For 17 films with (010) faces, the ionisation energy and mean nearest-neighbour distance were calculated with PBE using VASP and are given below.

| crystal | crystal structure | film | ionisation energy (eV) | mean nearest-neighbour distance (Å) |
|---|---|---|---|---|
| GeSnO4(010) | P2_1/c | 4.7 Å | 8.155 | 1.8884 |
| Al2O3(010) | Pnnm | 14.6 Å | 7.415 | 1.7247 |
| HfO2(010) | Pca2_1 | 5.1 Å | 7.189 | 2.0004 |
| In2O3(010) | Pbcn | 8.4 Å | 6.310 | 2.1303 |
| Al4As3F3(010) | Cm | 4.0 Å | 5.912 | 2.0383 |
| AlGa2N3(010) | Imm2 | 19.1 Å | 5.848 | 1.9107 |
| AlGa3AsP3(010) | Cm | 3.9 Å | 5.606 | 2.3249 |
| Zn3CdHg2Se6(010) | Cm | 12.7 Å | 5.583 | 2.5070 |
| NaAlO2(010) | Pna2_1 | 3.5 Å | 5.300 | 1.8389 |
| AlGaInAs3(010) | Imm2 | 4.2 Å | 5.213 | 2.4655 |
| TiSnPb2O6(010) | Amm2 | 4.0 Å | 5.151 | 1.9943 |
| Mg2ZnO3(010) | Immm | 8.5 Å | 5.046 | 2.1179 |
| P2Te3(010) | Pnma | 3.8 Å | 5.001 | 2.5265 |
| Al5SbAs3P(010) | Imm2 | 8.2 Å | 4.969 | 2.4543 |
| Al4GaSb4As(010) | Cm | 6.5 Å | 4.943 | 2.6046 |
| Lu2In3N5(010) | Immm | 9.5 Å | 4.066 | 2.3201 |
| Ca4AsPI2(010) | C2/m | 4.4 Å | 4.018 | 2.8371 |

The ionisation energy spans from 4.018 eV for Ca4AsPI2(010) to 8.155 eV for GeSnO4(010). In most cases, the mean nearest-neighbour distance is smaller where the ionisation energy is higher.

Compared with NaAlO2(010), In2O3(010) has a higher ionisation energy, 6.310 eV against 5.300 eV, and nevertheless a larger mean nearest-neighbour distance, 2.1303 Å against 1.8389 Å. Another counterexample involves AlGa3AsP3(010) and TiSnPb2O6(010). Although AlGa3AsP3(010) has the higher ionisation energy of the two (5.606 eV against 5.151 eV), its mean nearest-neighbour distance of 2.3249 Å is larger than the value of 1.9943 Å for TiSnPb2O6(010).